The table below lists 8 crystals of space group P4/mmm together with their density of states near the Fermi level, longitudinal speed of sound and Debye temperature, all of which were calculated with r2SCAN in the unnamed plane-wave code.

| crystal | DOS within 0.2 eV of the Fermi level (states/eV per atom) | longitudinal speed of sound (km/s) | elastic Debye temperature (K) |
|---|---|---|---|
| In4CoPd | 0.58 | 4.071 | 245.2 |
| Al6CuW | 0.58 | 5.382 | 318.5 |
| NiCu2Ag | 0.50 | 4.809 | 328.7 |
| TaAl2Ru3 | 0.31 | 6.227 | 477.9 |
| Al2RhMo | 0.53 | 6.652 | 505.7 |
| AlCo2W | 0.36 | 6.331 | 531.5 |
| Al5Co4Pt | 0.30 | 6.770 | 567.6 |
| HfNbCN | 0.35 | 7.095 | 611.3 |

The table suggests that the Debye temperature runs against the density of states near the Fermi level, so that a higher density of states near the Fermi level generally goes along with a lower Debye temperature. Compare AlCo2W with TaAl2Ru3: AlCo2W has the higher density of states near the Fermi level, 0.36 states/eV per atom against 0.31 states/eV per atom, while its Debye temperature of 531.5 K is higher than the 477.9 K of TaAl2Ru3.